Calculated values of maximum atomic spin moment and density of states near the Fermi level across films with (110) faces

For 15 films with (110) faces, we calculated the maximum atomic spin moment and density of states near the Fermi level with r2SCAN, using VASP, and the results are collected in the table below. The crystal structures used here had been relaxed beforehand with a different method, PBEsol.

| crystal | crystal structure | film | max. spin moment of an atom (μB) | DOS within 0.2 eV of the Fermi level (states/eV per atom) |
|---|---|---|---|---|
| MnAl2Cu(110) | P4/mmm | 7.9 Å | 3.429 | 0.41 |
| FeCo2Si(110) | Heusler | 7.8 Å | 3.139 | 0.44 |
| MnFeSi4(110) | – | 8 Å, Mn at the surface | 3.081 | 0.50 |
| MnNi2Sb(110) | Heusler | 8.4 Å | 4.131 | 0.56 |
| ZrGaCo2(110) | Heusler | 6.3 Å | 1.080 | 0.58 |
| FeRh(110) | CsCl type | 12.6 Å | 3.389 | 0.60 |
| AlFe3(110) | Fm-3m | 6.0 Å | 2.759 | 0.65 |
| FeNiB(110) | Fmmm | 3.6 Å | 2.916 | 0.66 |
| FeCoNi2(110) | Pmmm | 8.0 Å | 3.069 | 0.71 |
| MnFe2Ni3(110) | Pmmm | 4.0 Å | 3.838 | 0.71 |
| GaFe3(110) | Fm-3m | 8.0 Å | 2.793 | 0.72 |
| AlCoCu(110) | half-Heusler | 9.7 Å | 1.604 | 0.83 |
| Co2NiPd(110) | Pmmm | 4.2 Å | 2.087 | 0.86 |
| Ti3Au2Pt(110) | – | 7 Å, Pt at the surface | 0.745 | 0.92 |
| CePt(110) | Cmcm | 3.6 Å | 1.010 | 1.19 |

The largest maximum atomic spin moment in the table belongs to MnNi2Sb(110) (4.131 μB), and the smallest belongs to Ti3Au2Pt(110) (0.745 μB). Crystals with a higher density of states near the Fermi level tend to have a smaller maximum atomic spin moment. An exception is FeCoNi2(110): its density of states near the Fermi level is higher than that of ZrGaCo2(110) (0.71 states/eV per atom against 0.58 states/eV per atom), yet its maximum atomic spin moment is larger (3.069 μB against 1.080 μB). For the 4 crystals that contain manganese, the mean maximum atomic spin moment comes to 3.620 μB, against 2.236 μB for all others.